## Calculated mean nearest-neighbour distances of crystals of two elements

For 17 crystals of two elements, mean nearest-neighbour distances were computed. The method was MACE-MPA-0+D3(BJ), and the program was MACE 0.3.16. The table shows the results. Unlike the other values, the mean atomic mass is fixed by the formula.

```
crystal,structure,mean atomic mass (u),mean nearest-neighbour distance (Å)
PbBr2,rutile,122.3,3.0147
CaSe,rock salt,59.5,2.9457
HgI2,P4_2/nmc,151.5,2.8469
HgI,I4/mmm,163.7,2.7271
NiI2,R-3m,104.2,2.7001
BaH2,P6_3/mmc,46.4,2.6692
Ag2Se,P2_12_12_1,98.2,2.6434
Al2Ru,I4/mmm,51.7,2.5678
CdO,P4_2/mnm,64.2,2.1840
HgF,I4/mmm,109.8,2.1673
KO,P-62m,27.5,2.0891
Sc2O3,C2/m,27.6,2.0376
Ag2O3,Fdd2,52.7,2.0230
Si3N4,P31c,20.0,1.7294
V2O5,Pmmn,26.0,1.7239
SiO2,C2,20.0,1.6251
CO2,Ima2,14.7,1.3978
```

Where the mean nearest-neighbour distance is larger, the mean atomic mass is mostly higher too. Compare CaSe and HgF. For CaSe, the mean nearest-neighbour distance is 2.9457 Å, for HgF it is 2.1673 Å. So the mean nearest-neighbour distance of CaSe is larger. But the mean atomic mass of CaSe, 59.5 u, is lower than that of HgF, 109.8 u. The mean nearest-neighbour distance is largest for PbBr2 (3.0147 Å) and smallest for CO2 (1.3978 Å).